The table below collects the density and mean nearest-neighbour distance for 14 crystals that contain antimony, computed with PBE+D3(BJ) in VASP. A note on the mass column. No calculation is needed for it. It comes from the chemical formula alone.

| crystal | structure | mean atomic mass (u) | density (g/cm³) | mean nearest-neighbour distance (Å) |
|---|---|---|---|---|
| BSbAsN | R3m | 55.37 | 5.564 | 2.160 |
| PdSbI | Pca2_1 | 118.36 | 7.820 | 2.731 |
| Sb2Te2Se | Pm | 115.54 | 6.444 | 2.945 |
| Sb2TeSe2 | R-3m | 105.81 | 6.307 | 2.880 |
| NaSbP2Se6 | C2 | 68.05 | 4.351 | 2.346 |
| Ge3Sb4 | P6_3/m | 100.70 | 5.125 | 2.737 |
| Sb7AsS12 | Pm | 65.60 | 4.704 | 2.514 |
| Sb4SeS | P-3m1 | 99.68 | 6.248 | 2.848 |
| Sb2SeSI2 | Pmn2_1 | 101.39 | 5.649 | 2.764 |
| InBSbN | P-6m2 | 65.35 | 5.660 | 2.112 |
| SbP | P2_1 | 76.37 | 5.548 | 2.573 |
| BiSbS3 | R3m | 85.38 | 5.783 | 2.735 |
| BiSb3Te6 | C2/m | 133.99 | 6.961 | 3.029 |
| SbAsTe2Se | C2/m | 106.17 | 6.346 | 2.831 |

Now compare mean nearest-neighbour distance and mean atomic mass. Crystals with a larger mean nearest-neighbour distance mostly have a higher mean atomic mass as well. This is a tendency, not a strict rule. Not every pair follows the trend. For Sb4SeS the mean nearest-neighbour distance is 2.848 Å and the mean atomic mass is 99.68 u. For PdSbI they are 2.731 Å and 118.36 u. So Sb4SeS has the larger mean nearest-neighbour distance, but its mean atomic mass is lower.